### Crystals of space group Cmmm: bulk modulus, Young's modulus and Poisson's ratio

The table below lists bulk modulus, Young's modulus and Poisson's ratio for 20 crystals of space group Cmmm, all calculated with MACE-MPA-0 in MACE.

| crystal | bulk modulus (GPa) | Young's modulus (GPa) | Poisson's ratio |
|---|---|---|---|
| ZrV | 95.1 | 63.1 | 0.39 |
| NbIr2RuO8 | 237.6 | 175.8 | 0.38 |
| MgZnO2 | 104.4 | 79.7 | 0.37 |
| Ir2RuWO8 | 243.5 | 204.4 | 0.36 |
| TaRuO4 | 199.6 | 168.6 | 0.36 |
| Ba2CaNb3O9 | 164.9 | 158.2 | 0.34 |
| CeNi4Pb | 106.0 | 105.7 | 0.33 |
| Fe2CoCu | 161.1 | 165.3 | 0.33 |
| LaNi2Pd3 | 118.6 | 127.1 | 0.32 |
| YNbO4 | 160.8 | 180.0 | 0.31 |
| TaSO | 164.8 | 196.0 | 0.30 |
| Hf3TiGe4 | 100.0 | 122.7 | 0.30 |
| ZrTiNi4Si4 | 170.6 | 215.9 | 0.29 |
| Ti2Cr2CN3 | 226.8 | 297.2 | 0.28 |
| La3TiAl2O9 | 196.3 | 270.3 | 0.27 |
| TaNiO4 | 134.7 | 189.2 | 0.27 |
| MgSb2O6 | 147.9 | 212.4 | 0.26 |
| Zr6CN5 | 246.0 | 367.5 | 0.25 |
| W3MoSi8 | 294.1 | 478.9 | 0.23 |
| Si3GeO8 | 260.8 | 444.2 | 0.22 |

A higher bulk modulus goes, on the whole, with a higher Young's modulus. TaRuO4 runs against this tendency: its bulk modulus of 199.6 GPa is higher than that of MgSb2O6 (147.9 GPa), yet its Young's modulus, 168.6 GPa, is lower than the 212.4 GPa of MgSb2O6. A mean Young's modulus of 379.7 GPa holds for the 3 crystals that contain silicon. For the remaining crystals it is 181.4 GPa.